The table below lists the densities of states near the Fermi level of 12 crystals that contain platinum, calculated with LDA in SIESTA 5.4.2. Structural relaxation was carried out beforehand with a different method, PBE. The mean atomic mass is determined by the formula of each crystal and is therefore independent of the calculations.

```
crystal           mean atomic mass (u)  DOS within 0.2 eV of the Fermi level (states/eV per atom)
TlPt5As (P4/mmm)                   179                                                      0.202
PtSi (P2_13)                       112                                                      0.245
PdPt2IrSi4 (Pm)                    100                                                      0.251
Pd2Pt2Si3Ge (Pm)                    95                                                      0.279
Pt3Te2Se4 (C2/m)                   128                                                      0.288
NiPtSiGe (Pm)                       89                                                      0.322
Pt6SbP (I4mm)                      165                                                      0.405
PtSiSnC (P3m1)                      88                                                      0.424
CoNi2PtB2 (Fmm2)                    66                                                      0.678
MnNi2Pt (Pmmm)                      92                                                      1.408
CoAgPdPt (Pmmm)                    117                                                      1.593
Pt4Ir (I4/m)                       195                                                      1.644
```

- With a density of states near the Fermi level of 1.644 states/eV per atom, Pt4Ir stands at the top of the set. TlPt5As stands at the bottom, with 0.202 states/eV per atom.
- Within this set, the mean atomic mass offers no reliable guide to the density of states near the Fermi level.
- Of the crystals in the table, 5 contain silicon. Their density of states near the Fermi level averages 0.304 states/eV per atom, against 0.888 states/eV per atom for the others.